The net spin moment per atom and density listed here for 13 crystals of space group P6_3/mmc are calculated values (LDA, the unnamed code).

| crystal | net moment per atom (μB) | density (g/cm³) |
|---|---|---|
| Mn3Sn | 1.0 | 9.2 |
| MnPtGe | 1.0 | 12.9 |
| Mn3Ge | 0.9 | 8.9 |
| MnCoGe | 0.9 | 9.2 |
| MnRuGe | 0.8 | 9.9 |
| MnNiGe | 0.8 | 9.0 |
| MnNiSi | 0.6 | 7.4 |
| Ni | 0.6 | 9.7 |
| EuMg2Cu9 | 0.6 | 7.8 |
| MnMoN2 | 0.5 | 8.4 |
| TiFe2 | 0.3 | 7.7 |
| PrMg2Cu9 | 0.2 | 7.7 |
| BaVS3 | 0.1 | 4.7 |

The 8 crystals that contain manganese have a mean net spin moment per atom of 0.8 μB, the others one of 0.4 μB. Sorting by net spin moment per atom roughly sorts by density as well, with higher densities mostly among crystals of larger net spin moment per atom. Not every pair fits. Although the net spin moment per atom of Mn3Ge is larger than that of Ni (0.9 μB, 0.6 μB), its density, 8.9 g/cm³, is lower than the 9.7 g/cm³ of Ni. A further exception is Mn3Sn compared with MnRuGe. The net spin moment per atom of Mn3Sn (1.0 μB) is larger than that of MnRuGe (0.8 μB), but its density (9.2 g/cm³) is lower than that of MnRuGe (9.9 g/cm³).